## Volume per atom and density of crystals that contain aluminium

Listed: volume per atom and density of 17 crystals that contain aluminium, computed with PET-OMat-S in UPET. The mean atomic mass column is fixed by composition and is not a result of the calculations.

```
crystal      structure  volume per atom (Å³)  density (g/cm³)  mean atomic mass (u)
AlB2N3            P3m1                   7.5            3.337                 15.10
SrHfAl2O6         Imm2                  10.6            6.525                 41.61
Ti3Al2Mo3C4      P-3m1                  12.6            5.879                 44.45
Al4CoNi2          R-3m                  13.1            5.136                 40.61
CrAl            P4/nmm                  13.1            4.993                 39.49
Al2CoAg         P4/mmm                  14.1            6.513                 55.19
Ti2Al5Ni            P2                  15.4            3.890                 36.17
Al5NiAg2          Pmm2                  15.6            5.433                 51.17
TiAl3             Pmmm                  16.3            3.284                 32.20
AlGaAsN             Cm                  16.5            4.677                 46.41
DyAl         CsCl type                  23.2            6.782                 94.74
AlIn3AsP3           Pm                  25.6            4.368                 67.41
InAlSb2         P4/mmm                  26.5            6.037                 96.33
AlIn3Sb4         Pm-3m                  27.8            6.400                107.31
AlAuPbAs2         Pmmm                  28.2            6.842                116.20
AlAgTeSe            Cc                  28.3            5.017                 85.36
Al2Ga3Sb4As       Imm2                  28.8            4.750                 82.51
```

The largest volume per atom is found for Al2Ga3Sb4As (28.8 Å³), the smallest for AlB2N3 (7.5 Å³). A tendency is seen: as the mean atomic mass rises, the volume per atom mostly rises with it.

Against this trend, the volume per atom of Ti3Al2Mo3C4 (12.6 Å³) is smaller than that of TiAl3 (16.3 Å³), even though the mean atomic mass of Ti3Al2Mo3C4 (44.45 u) is higher than that of TiAl3 (32.20 u). A further exception is found for SrHfAl2O6 and Ti2Al5Ni: SrHfAl2O6 has the higher mean atomic mass (41.61 u against 36.17 u), yet its volume per atom is smaller than that of Ti2Al5Ni (10.6 Å³ against 15.4 Å³). The 3 crystals that contain antimony have a mean volume per atom of 27.7 Å³, the others a mean of 17.1 Å³.

These calculations do not establish that every crystal listed can be made. Some of them exist only on paper.